Here we compare 16 crystals that contain selenium by their band gaps. The values are not measured but calculated, with r2SCAN+rVV10 in VASP. The geometries were not relaxed with the method used here but beforehand with r2SCAN. The mean atomic mass is not a result of the calculations. It follows directly from the chemical formula.

```
crystal,band gap (eV),mean atomic mass (u)
K6NbSbSe8 (R3),1.859,67.56
Mg2PbTe2Se (Cm),1.438,98.33
Cd2PbTe2Se (Cm),1.145,127.70
Pb6Te2SeS3 (C2/m),0.796,139.46
Zn2PbTe2Se (Cm),0.659,112.02
BiSbTe2Se (Cm),0.611,132.98
Pb4TeSe3 (Cmmm),0.498,149.16
La2HfSe2N2 (P-6m2),0.247,91.75
LaCrSe3 (R-3c),0.218,85.56
Ru3Pb2Se2 (R-3m),0.000,125.08
NiSe (NiAs type),0.000,68.83
Ti2VWSe8 (Cmm2),0.000,80.19
Nb2Se5 (I4/mmm),0.000,82.95
In3AgSbAsSe2 (Pmm2),0.000,100.87
IrTeSe (Cm),0.000,132.93
GeSb2Te2Se2 (Imm2),0.000,104.18
```

In this table, band gap and mean atomic mass show no clear relation to each other.